# Density of states near the Fermi level and Fermi velocity of crystals that contain copper

Table 1 gives calculated values of density of states near the Fermi level and Fermi velocity for 7 crystals that contain copper. The calculations used rSCAN and were run in GPAW. All calculations start from structures that had been relaxed with PBEsol. The column of mean atomic masses is derived from the formulas, not from the calculations.

<table>
<tr><th>crystal</th><th>mean atomic mass (u)</th><th>DOS within 0.2 eV of the Fermi level (states/eV per atom)</th><th>mean Fermi velocity (×10⁵ m/s)</th></tr>
<tr><td>CuO (zinc blende)</td><td>39.8</td><td>1.117</td><td>2.905</td></tr>
<tr><td>FeCoCu (P3m1)</td><td>59.4</td><td>1.009</td><td>2.709</td></tr>
<tr><td>InCuTe2 (R-3m)</td><td>108.4</td><td>0.586</td><td>6.291</td></tr>
<tr><td>TiZnCu2 (Heusler)</td><td>60.1</td><td>0.389</td><td>4.716</td></tr>
<tr><td>Al3Cu (P-3m1)</td><td>36.1</td><td>0.308</td><td>10.556</td></tr>
<tr><td>AlCu (R-3m)</td><td>45.3</td><td>0.293</td><td>9.806</td></tr>
<tr><td>Al2Cu (antifluorite)</td><td>39.2</td><td>0.269</td><td>11.913</td></tr>
</table>

Of the crystals listed, Al2Cu has the highest Fermi velocity, at 11.913 ×10⁵ m/s. The lowest Fermi velocity belongs to FeCoCu, at 2.709 ×10⁵ m/s. In most cases, a higher density of states near the Fermi level goes with a lower Fermi velocity.

One exception concerns CuO and FeCoCu. Of the two, CuO has the higher density of states near the Fermi level, at 1.117 states/eV per atom compared with 1.009 states/eV per atom. Its Fermi velocity of 2.905 ×10⁵ m/s is nevertheless higher than the 2.709 ×10⁵ m/s found for FeCoCu. The 3 crystals that contain aluminium have a mean Fermi velocity of 10.758 ×10⁵ m/s. The remaining crystals average 4.155 ×10⁵ m/s.